# Computed density and band gap of selected crystals of space group Pmm2 that contain oxygen

The table below gives the density and band gap of 12 crystals of space group Pmm2 that contain oxygen, calculated with PBEsol in CP2K. The mean atomic mass comes from the formula of each crystal rather than from the calculations.

| crystal | mean atomic mass (u) | density (g/cm³) | band gap (eV) |
|---|---|---|---|
| BaHf2PbO6 | 79.8 | 9.333 | 3.534 |
| AuSn2BiO6 | 73.9 | 8.541 | 0.524 |
| LiInTeO | 66.3 | 5.175 | 0.000 |
| ZrHf2TaO8 | 63.1 | 9.826 | 0.000 |
| AuSn2AsO6 | 60.5 | 7.079 | 0.194 |
| Ba2HfTiO6 | 59.7 | 7.235 | 2.325 |
| AuSn2PO6 | 56.1 | 6.658 | 0.186 |
| ZrHf2GeO8 | 54.1 | 8.361 | 1.096 |
| ZrHf2SiO8 | 50.4 | 8.032 | 1.751 |
| TiWO5 | 44.5 | 5.692 | 0.167 |
| ZrTiGe2O6 | 38.0 | 4.776 | 1.524 |
| Ca2TiSnO6 | 34.3 | 4.446 | 2.550 |

In this table, the mean atomic mass and the band gap show no clear relation to each other. Of the crystals listed, 3 contain gold. Their mean band gap is 0.301 eV, compared with 1.439 eV for the others.